Table of density of states near the Fermi level, net spin moment per atom and density for crystals of three elements

The table below lists 12 crystals of three elements with their density of states near the Fermi level, net spin moment per atom and density, all calculated with PBE in VASP.

| crystal | DOS within 0.2 eV of the Fermi level (states/eV per atom) | net moment per atom (μB) | density (g/cm³) |
|---|---|---|---|
| NbVS4 (Cmmm) | 0.705 | 0.2 | 3.933 |
| Mn3ZnTe4 (P-3m1) | 0.602 | 1.6 | 6.584 |
| Al5Co3Ir2 (P-6m2) | 0.976 | 0.5 | 8.235 |
| Al3CoAg2 (P3m1) | 0.531 | 0.1 | 6.379 |
| InCoO3 (P6_3/mmc) | 0.588 | 0.3 | 6.430 |
| Fe2Ni3Ag3 (P4mm) | 1.196 | 1.0 | 9.128 |
| Co8RhIr (P3m1) | 1.071 | 1.4 | 10.788 |
| MnWF6 (R-3) | 0.825 | 0.4 | 4.437 |
| Al5CoAg2 (P-3m1) | 0.445 | 0.1 | 5.422 |
| FeBC (P6_3mc) | 0.427 | 0.9 | 5.438 |
| ErAlAu (half-Heusler) | 2.365 | 0.9 | 8.953 |
| CoNiPt (P2/m) | 1.170 | 0.9 | 13.660 |

There is a tendency for the density to be higher where the net spin moment per atom is larger. Mn3ZnTe4 and CoNiPt go against this: the net spin moment per atom of Mn3ZnTe4 is larger (1.6 μB against 0.9 μB), yet its density is lower (6.584 g/cm³ against 13.660 g/cm³).